## Record of volume per atom and density for crystals that contain selenium

Below: volume per atom and density for 8 crystals that contain selenium, as calculated with revPBE+D4 in the unnamed code. Mean atomic mass was not a result of the runs. It was worked out from each formula.

```
crystal	structure	mean atomic mass (u)	volume per atom (Å³)	density (g/cm³)
PbSe	rock salt	143.09	28.9	8.2
HgSe	zinc blende	139.78	29.3	7.9
SnSe	rock salt	98.84	26.4	6.2
MnSe	rock salt	66.95	18.5	6.0
GeSe	rock salt	75.80	21.5	5.9
GeSe	Pnma	75.80	22.0	5.7
ZrSe2	CdI2 type	83.06	24.6	5.6
ZnSe	zinc blende	72.18	22.5	5.3
```

Crystals with a larger volume per atom mostly had a higher mean atomic mass as well. One case ran the other way: ZnSe, with the larger volume per atom (22.5 Å³ against 21.5 Å³ for GeSe (rock salt)), had a mean atomic mass of 72.18 u, lower than the 75.80 u of GeSe (rock salt). Series: GeSe (rock salt) 21.5 Å³, SnSe 26.4 Å³, PbSe 28.9 Å³. Down the group, the volume per atom rose at each step.